Calculated minimum optical phonon frequency and elastic constant C13 for 10 crystals that contain strontium (SevenNet-0, SevenNet). The column of mean atomic mass was worked out from the formulae, not calculated.

```json
[
  {"crystal": "Sr2TiN2Cl2", "structure": "I4/mmm", "min. optical phonon at Γ (cm⁻¹)": -384.56, "mean atomic mass (u)": 46.00, "C13 (GPa)": 22.0},
  {"crystal": "Sr6TeCN2", "structure": "P4/mmm", "min. optical phonon at Γ (cm⁻¹)": -169.07, "mean atomic mass (u)": 69.33, "C13 (GPa)": 17.1},
  {"crystal": "K2Sr2Si2O7", "structure": "P-3", "min. optical phonon at Γ (cm⁻¹)": -148.91, "mean atomic mass (u)": 32.43, "C13 (GPa)": -2.9},
  {"crystal": "Sr2ZrHfS6", "structure": "P-3m1", "min. optical phonon at Γ (cm⁻¹)": -127.24, "mean atomic mass (u)": 63.73, "C13 (GPa)": 11.8},
  {"crystal": "SrReF6", "structure": "R-3m", "min. optical phonon at Γ (cm⁻¹)": -49.54, "mean atomic mass (u)": 48.48, "C13 (GPa)": 41.2},
  {"crystal": "Sr2ZrPbO6", "structure": "P4mm", "min. optical phonon at Γ (cm⁻¹)": 25.57, "mean atomic mass (u)": 56.97, "C13 (GPa)": 70.4},
  {"crystal": "SrCaCr2Bi4", "structure": "P4mm", "min. optical phonon at Γ (cm⁻¹)": 27.18, "mean atomic mass (u)": 133.45, "C13 (GPa)": 21.9},
  {"crystal": "Sr2Mn2ZnSn3", "structure": "I4mm", "min. optical phonon at Γ (cm⁻¹)": 32.56, "mean atomic mass (u)": 88.33, "C13 (GPa)": 17.4},
  {"crystal": "K2Ba3Sr3", "structure": "R3m", "min. optical phonon at Γ (cm⁻¹)": 34.34, "mean atomic mass (u)": 94.13, "C13 (GPa)": 8.5},
  {"crystal": "SrMnAgAs2", "structure": "I-4m2", "min. optical phonon at Γ (cm⁻¹)": 48.63, "mean atomic mass (u)": 80.05, "C13 (GPa)": 45.3}
]
```

No clear trend links the elastic constant C13 to the minimum optical phonon frequency here. Of all entries, Sr2ZrPbO6 shows the highest elastic constant C13 (70.4 GPa) and K2Sr2Si2O7 the lowest (−2.9 GPa). Frequencies listed as negative are imaginary. Where they occur, the structure is not stable in this form.